# Computed band gaps of crystals of space group P4/nmm

Let's look at 9 crystals of space group P4/nmm. We use ABINIT with G0W0@PBE to calculate their band gaps, and the table sums them up. We don't relax the structures in these runs. That step uses PBEsol, a different method, and happens first. Unlike the other columns, the mean atomic mass follows from the formula rather than from the calculations.

```
crystal  mean atomic mass (u)  band gap (eV)
PbClF                   87.22           5.20
LaSF                    63.32           2.67
SrBrF                   62.17           7.64
LaOF                    57.97           3.62
RbNaS                   46.84           4.05
ZrSO                    46.43           1.70
LiBeSb                  45.90           1.21
LiBeAs                  30.29           1.81
LiBeP                   15.64           2.00
```

If we compare any two crystals, the one with the higher mean atomic mass most often has the larger band gap as well. Compare LaSF with RbNaS. With 63.32 u against 46.84 u, LaSF has the higher mean atomic mass, yet its band gap of 2.67 eV comes out smaller than the 4.05 eV we find for RbNaS.